# Computed mean nearest-neighbour distance and maximum atomic spin moment for films that contain palladium

Below are 12 films that contain palladium with their mean nearest-neighbour distance and maximum atomic spin moment, calculated with PBEsol using VASP.

| crystal | crystal structure | film | mean nearest-neighbour distance (Å) | max. spin moment of an atom (μB) |
|---|---|---|---|---|
| Ti3Au4Pd2(001) | – | 13 Å, Pd at the surface | 2.7098 | 0.39 |
| FePd(10-10) | NiAs type | 7.0 Å | 2.5394 | 2.96 |
| MnPdGe(10-10) | P-62m | 16.3 Å | 2.5334 | 3.54 |
| VPd3(100) | I4/mmm | 3.8 Å | 2.5097 | 1.18 |
| Ni3CuPd2(100) | – | 13 Å, Cu at the surface | 2.4833 | 0.78 |
| CoPd(001) | – | 9 Å, Pd at the surface | 2.4828 | 1.96 |
| FeNi2Pd(100) | I4/mmm | 3.6 Å | 2.4291 | 3.02 |
| Co3CuPd2(100) | – | 8 Å, Cu at the surface | 2.4086 | 2.00 |
| Co3Pd2(110) | I4/mmm | 7.4 Å | 2.4074 | 2.05 |
| FeCo3Pd2(11-20) | – | 8 Å, Fe at the surface | 2.3890 | 3.01 |
| Co5Pd(110) | P4/mmm | 7.2 Å | 2.3767 | 1.91 |
| CoPdO2(11-20) | R-3m | 7.0 Å | 1.8773 | 1.51 |

There is no obvious link between the mean nearest-neighbour distance and the maximum atomic spin moment here.